### Mean nearest-neighbour distance, Fermi velocity, formation energy and density of states near the Fermi level of crystals of space group P3m1

The table below lists the mean nearest-neighbour distance, Fermi velocity, formation energy and density of states near the Fermi level of 8 crystals of space group P3m1, calculated with LDA in SIESTA.

```
crystal  mean nearest-neighbour distance (Å)  mean Fermi velocity (×10⁵ m/s)  formation energy (eV/atom)  DOS within 0.2 eV of the Fermi level (states/eV per atom)
B2SbN                                  1.778                             4.2                       0.505                                                       0.23
ZrTaCN                                 2.241                             3.0                      -1.082                                                       0.70
AlNiCu                                 2.429                             5.1                      -0.150                                                       0.52
CoNiPd2                                2.467                             2.8                       0.090                                                       1.23
NbPI                                   2.596                             2.8                      -0.507                                                       1.09
NbSbI                                  2.799                             3.5                      -0.284                                                       0.83
TaBiI                                  2.863                             3.9                      -0.077                                                       0.75
SnTeSe                                 2.892                             7.6                      -0.224                                                       0.51
```

The largest mean nearest-neighbour distance in the table belongs to SnTeSe, with 2.892 Å. The smallest belongs to B2SbN, with 1.778 Å. Knowing the mean nearest-neighbour distance of a crystal in this table says little about its density of states near the Fermi level. The mean nearest-neighbour distance hardly separates AlNiCu (2.429 Å) from CoNiPd2 (2.467 Å). The density of states near the Fermi level does: 0.52 states/eV per atom against 1.23 states/eV per atom.